**Results for crystals with the half-Heusler structure: elastic constant C12, Debye temperature and lattice parameter a**

For 8 crystals with the half-Heusler structure, the elastic constant C12, Debye temperature and lattice parameter a were calculated with SevenNet-l3i5 using SevenNet 0.13.0, and the results are gathered in the following table.

| crystal | C12 (GPa) | elastic Debye temperature (K) | a (Å) |
|---|---|---|---|
| AlCoNi | 119.74 | 313.2 | 5.4336 |
| ThNiSn | 77.22 | 221.9 | 6.5706 |
| VNiSb | 86.83 | 309.0 | 5.9022 |
| PdPtSi | 175.75 | 239.3 | 5.7311 |
| LiZnAs | 36.45 | 327.8 | 5.9790 |
| AlCoCu | 132.41 | 241.9 | 5.5424 |
| AlGaCo | 90.12 | 295.8 | 5.6689 |
| SrMgGe | 22.82 | 221.6 | 7.0697 |

As a rough tendency, rather than a strict rule, the lattice parameter a is smaller for those crystals whose elastic constant C12 is higher. PdPtSi runs against this tendency: its elastic constant C12 of 175.75 GPa is higher than that of AlCoNi (119.74 GPa), yet its lattice parameter a, 5.7311 Å, is larger than the 5.4336 Å found for AlCoNi. Of all the crystals listed, PdPtSi shows the highest elastic constant C12 (175.75 GPa), while the lowest elastic constant C12 belongs to SrMgGe (22.82 GPa).